Maximum shift of a host atom and defect formation energy for a set of lithium interstitials

The table lists the maximum shift of a host atom and defect formation energy of 9 lithium interstitials, calculated with PBE in CP2K.

| crystal | crystal structure | defect | max. shift of a host atom (Å) | defect formation energy (eV) |
|---|---|---|---|---|
| SiO2 | C2/c | Li interstitial, cell of 25 atoms | 0.166 | 2.50 |
| SiGe3 | R-3m | Li interstitial, cell of 33 atoms | 0.097 | 0.31 |
| YHSe | P-6m2 | Li interstitial, cell of 25 atoms | 0.118 | 0.96 |
| ZnSe | zinc blende | Li interstitial, cell of 33 atoms | 0.073 | 0.42 |
| Ge | diamond | Li interstitial, cell of 33 atoms | 0.088 | 0.22 |
| ZrSO | P4/nmm | Li interstitial, cell of 25 atoms | 0.100 | 1.73 |
| Si5Sn3 | P-43m | Li interstitial, cell of 33 atoms | 0.040 | 0.29 |
| Ge3N4 | I-43d | Li interstitial, cell of 29 atoms | 0.217 | 2.10 |
| Si2Ge3SnN8 | Imm2 | Li interstitial, cell of 29 atoms | 0.276 | 2.50 |

The defect formation energy mostly increases with the maximum shift of a host atom, so a larger maximum shift of a host atom usually means a higher defect formation energy. The Li interstitial in SiGe3 and the Li interstitial in ZnSe run against this tendency. The Li interstitial in SiGe3 has the larger maximum shift of a host atom of the two (0.097 Å against 0.073 Å), yet its defect formation energy is lower (0.31 eV against 0.42 eV). Only neutral defects are treated. The energies assume that atoms are exchanged with the pure elements.